## Computed Poisson's ratio and density of states near the Fermi level, crystals of the CsCl type

For each of 10 crystals of the CsCl type, the Poisson's ratio and density of states near the Fermi level were calculated with PBEsol using SIESTA 5.4.2 and are given in the table below.

| crystal | Poisson's ratio | DOS within 0.2 eV of the Fermi level (states/eV per atom) |
|---|---|---|
| MgSc | 0.2636 | 1.212 |
| VMn | 0.2879 | 0.361 |
| AlNi | 0.2984 | 0.413 |
| GaRu | 0.3033 | 0.884 |
| ZrRu | 0.3109 | 0.298 |
| TaW | 0.3624 | 0.687 |
| CdAg | 0.3857 | 0.241 |
| ZnAg | 0.3934 | 0.236 |
| CoGe | 0.4081 | 0.831 |
| AuPt | 0.4102 | 0.789 |

The extremes of Poisson's ratio are 0.4102 for AuPt and 0.2636 for MgSc. No clear relation between the Poisson's ratio and the density of states near the Fermi level is apparent in these data. AlNi and GaRu have nearly the same Poisson's ratio (0.2984 and 0.3033) but clearly different densities of states near the Fermi level (0.413 states/eV per atom and 0.884 states/eV per atom).